### Table of crystals of space group R3 that contain oxygen with their electronic permittivity and minimum optical phonon frequency

For 8 crystals of space group R3 that contain oxygen, the table gives electronic permittivity and minimum optical phonon frequency. Everything in it was computed with PBEsol in VASP.

| crystal | electronic relative permittivity | min. optical phonon at Γ (cm⁻¹) |
|---|---|---|
| LiHgAs3O6 | 4.1 | 53.9 |
| LuAlGa2O6 | 4.1 | 140.2 |
| NaHgAs3O6 | 4.3 | 53.9 |
| KHgAs3O6 | 4.4 | 51.5 |
| AlGaIn2O6 | 4.4 | 140.3 |
| Sc2AlInO6 | 4.5 | 167.1 |
| CsHgAs3O6 | 4.5 | 45.8 |
| NaLiZrMoO6 | 5.6 | 117.6 |

The minimum optical phonon frequency ranges from 45.8 cm⁻¹ for CsHgAs3O6 up to 167.1 cm⁻¹ for Sc2AlInO6. As far as this table goes, the minimum optical phonon frequency doesn't follow the electronic permittivity in any consistent way. Split the table by whether the crystals contain mercury: the 4 that do average 51.3 cm⁻¹ in minimum optical phonon frequency, the others 141.3 cm⁻¹.